Below, 13 crystals that contain aluminium are compared by their static permittivity, electronic permittivity and elastic constant C33. Every entry is a calculated result, obtained with PBEsol in the unnamed plane-wave code.

| crystal | structure | static relative permittivity | electronic relative permittivity | C33 (GPa) |
|---|---|---|---|---|
| Sc2AlInN4 | R-3m | 36.53 | 8.5 | 423.3 |
| GaAlN2 | P3m1 | 9.52 | 5.2 | 374.9 |
| Sc2AlInO6 | R3 | 16.21 | 4.5 | 266.4 |
| Al5AsN4 | I-4 | 11.10 | 6.3 | 244.2 |
| AlBiO3 | R3c | 53.96 | 6.2 | 231.3 |
| ScAl2InN4 | I-4 | 10.88 | 6.0 | 202.3 |
| Al2CS | R3m | 11.36 | 7.2 | 169.1 |
| Al4GaP5 | R3m | 10.92 | 8.7 | 167.8 |
| Al4CdAs4Se | R3m | 11.60 | 9.2 | 132.2 |
| LiAl2AgS4 | I-4 | 7.55 | 5.2 | 74.4 |
| LiAl3As2Se2 | P-4m2 | 9.33 | 6.9 | 68.4 |
| LiAl2AgTe4 | I-4 | 9.45 | 7.6 | 50.4 |
| LiAlTe2 | I-42d | 8.37 | 6.3 | 40.7 |

The elastic constant C33 ranges from 40.7 GPa for LiAlTe2 to 423.3 GPa for Sc2AlInN4. The elastic constant C33 and the static permittivity tend to increase together.

GaAlN2 and Al4CdAs4Se run against this tendency. GaAlN2 has the higher elastic constant C33 (374.9 GPa against 132.2 GPa), yet its static permittivity is lower (9.52 against 11.60). Averaged over the 4 crystals that contain lithium, the elastic constant C33 is 58.5 GPa. The remaining crystals average 245.7 GPa.

Whether each of these crystals can actually be made is not shown by such calculations. Some are known only on paper.